Crystals of space group Im-3m that contain nickel, calculated lattice parameter a, formation energy and net spin moment per atom

The table holds lattice parameter a, formation energy and net spin moment per atom for 9 crystals of space group Im-3m that contain nickel. The values come from PBE+U calculations run in VASP 6.6.1. The formula alone determines the mean atomic mass given in the table.

| crystal | a (Å) | formation energy (eV/atom) | mean atomic mass (u) | net moment per atom (μB) |
|---|---|---|---|---|
| Cs4Fe3NiF12 | 8.62 | -2.70 | 49 | 0.500 |
| Gd4Ga6In6Ni | 9.06 | -0.43 | 106 | 0.000 |
| Gd6Cd4Ni13 | 9.24 | -0.29 | 94 | 1.864 |
| K4ZnNi3F12 | 8.16 | -2.71 | 31 | 0.100 |
| Gd4Ga12Ni | 8.65 | -0.55 | 90 | 0.000 |
| Eu4Ga12Ni | 8.86 | -0.37 | 88 | 0.000 |
| Gd3Ga2Ni6 | 8.95 | -0.50 | 88 | 2.017 |
| Eu3Ni6Si2 | 8.98 | -0.32 | 79 | 1.979 |
| Gd3Ni6Si2 | 8.83 | -0.59 | 80 | 1.935 |

The tendency is clear but not strict: a higher formation energy usually means a larger lattice parameter a. Compare Gd4Ga12Ni with Gd3Ni6Si2: formation energy -0.55 eV/atom against -0.59 eV/atom, lattice parameter an 8.65 Å against 8.83 Å. The formation energy of Gd4Ga12Ni is higher, yet its lattice parameter a is smaller. The mean lattice parameter a is 8.95 Å among the 5 crystals that contain gadolinium and 8.65 Å among the rest.